Crystals that contain phosphorus: density of states near the Fermi level and mean nearest-neighbour distance

The table below lists the density of states near the Fermi level and mean nearest-neighbour distance of 12 crystals that contain phosphorus, all calculated with PBE in CP2K.

<table>
<tr><th>crystal</th><th>DOS within 0.2 eV of the Fermi level (states/eV per atom)</th><th>mean nearest-neighbour distance (Å)</th></tr>
<tr><td>TaNbP2 (Pmma)</td><td>0.594</td><td>2.539</td></tr>
<tr><td>TaVMoP3 (P-6)</td><td>0.496</td><td>2.440</td></tr>
<tr><td>TaNbMoP3 (P-6)</td><td>0.440</td><td>2.504</td></tr>
<tr><td>CaHfPd4P4 (C2/m)</td><td>0.303</td><td>2.419</td></tr>
<tr><td>P2Te2O (P4/nmm)</td><td>0.301</td><td>2.419</td></tr>
<tr><td>BP (NiAs type)</td><td>0.269</td><td>2.180</td></tr>
<tr><td>ZnSiP2 (P3m1)</td><td>0.183</td><td>2.270</td></tr>
<tr><td>Al4AsPS3 (P-6m2)</td><td>0.168</td><td>2.432</td></tr>
<tr><td>Al4SbP2N (Pmm2)</td><td>0.108</td><td>2.198</td></tr>
<tr><td>In4As2PN (R3m)</td><td>0.102</td><td>2.476</td></tr>
<tr><td>Ga2PN (P3m1)</td><td>0.079</td><td>2.098</td></tr>
<tr><td>Al2In3Sb4P (R3m)</td><td>0.046</td><td>2.710</td></tr>
</table>

The density of states near the Fermi level and the mean nearest-neighbour distance do not appear to be related in any clear way here.